Calculated maximum atomic spin moment and mean nearest-neighbour distance of films that contain nickel

In this experiment the maximum atomic spin moment and mean nearest-neighbour distance of 11 films that contain nickel were computed with PBE, and VASP was used for all runs. The table collects the results.

| crystal | crystal structure | film | max. spin moment of an atom (μB) | mean nearest-neighbour distance (Å) |
|---|---|---|---|---|
| NbNi2Mo(001) | – | 11 Å, Nb at the surface | 0.03 | 2.55 |
| Ni2Pd(101) | I4/mmm | 7.7 Å | 0.83 | 2.45 |
| NiPt(11-20) | WC type | 8.2 Å | 0.91 | 2.51 |
| AlCoNi(110) | half-Heusler | 9.7 Å | 1.31 | 2.33 |
| ZnNiO2(001) | – | 8 Å, Zn at the surface | 1.52 | 2.10 |
| CoNiCuSn(010) | P2_1/m | 4.3 Å | 1.63 | 2.48 |
| AlCo3Ni2Ir2(100) | – | 10 Å, Al at the surface | 1.74 | 2.47 |
| CoNiPt(100) | Imm2 | 4.0 Å | 2.05 | 2.44 |
| FeNi4(100) | C2/m | 10.8 Å | 2.82 | 2.45 |
| Fe2Co3Ni3(111) | – | 8 Å, Co at the surface | 2.82 | 2.45 |
| Fe2Ni3(110) | I4/mmm | 5.3 Å | 2.99 | 2.47 |

Sorting by maximum atomic spin moment does not put the mean nearest-neighbour distance values into any recognisable order. Of all crystals in the table, NbNi2Mo(001) has the largest mean nearest-neighbour distance, at 2.55 Å, and ZnNiO2(001) the smallest, at 2.10 Å.